This memo covers 9 films with (100) faces. For each one the table gives the mean nearest-neighbour distance and work function, calculated with PBE in Quantum ESPRESSO.

| crystal | crystal structure | film | mean nearest-neighbour distance (Å) | work function (eV) |
|---|---|---|---|---|
| Al4CuRh(100) | I422 | 6.0 Å | 2.4772 | 4.286 |
| Ni3PdPt(100) | – | 8 Å, Pd at the surface | 2.5448 | 4.865 |
| Pt2SiGe(100) | – | 8 Å, Ge at the surface | 2.4750 | 4.918 |
| Sc4AlN5(100) | C2/m | 18.2 Å | 2.1160 | 3.209 |
| NbReSi4(100) | C2/m | 7.9 Å | 2.5371 | 4.844 |
| ZrPtSi2(100) | Pmn2_1 | 6.1 Å | 2.5539 | 4.265 |
| VNi2(100) | Immm | 6.3 Å | 2.4187 | 4.396 |
| TiGaSb(100) | Fdd2 | 5.3 Å | 2.6353 | 4.366 |
| HfSi(100) | NiAs type | 9.4 Å | 2.6561 | 4.376 |

Comparing mean nearest-neighbour distance with work function across these crystals gives no recognisable trend. I find the largest mean nearest-neighbour distance for HfSi(100), 2.6561 Å, and the smallest mean nearest-neighbour distance for Sc4AlN5(100), 2.1160 Å.